## Calculated bulk modulus and volume per atom of crystals of space group R3m that contain carbon

Each of the 11 crystals of space group R3m that contain carbon below appears with its bulk modulus and volume per atom, computed with PBEsol in VASP.

```
crystal   bulk modulus (GPa)  volume per atom (Å³)
MgSnSeC                   50                 21.60
Al2TeC                    66                 18.98
In2CS                     75                 20.60
Si3C                     109                 14.15
B2CS                     149                  8.93
SiSnC2                   169                 13.05
ZrNbC                    171                 15.18
TiNbC                    183                 13.34
HfNbC                    185                 14.80
Ti2Si3C5                 196                 11.31
WSiC2                    233                 11.54
```

There is a tendency for the volume per atom to be smaller where the bulk modulus is higher. Compared with B2CS, HfNbC has the higher bulk modulus (185 GPa against 149 GPa), but its volume per atom, 14.80 Å³, is larger than the 8.93 Å³ of B2CS. The bulk modulus ranges from 50 GPa for MgSnSeC to 233 GPa for WSiC2. The bulk modulus shows no steady trend along TiNbC 183 GPa, ZrNbC 171 GPa, HfNbC 185 GPa, where a single element is replaced by the next one down its group.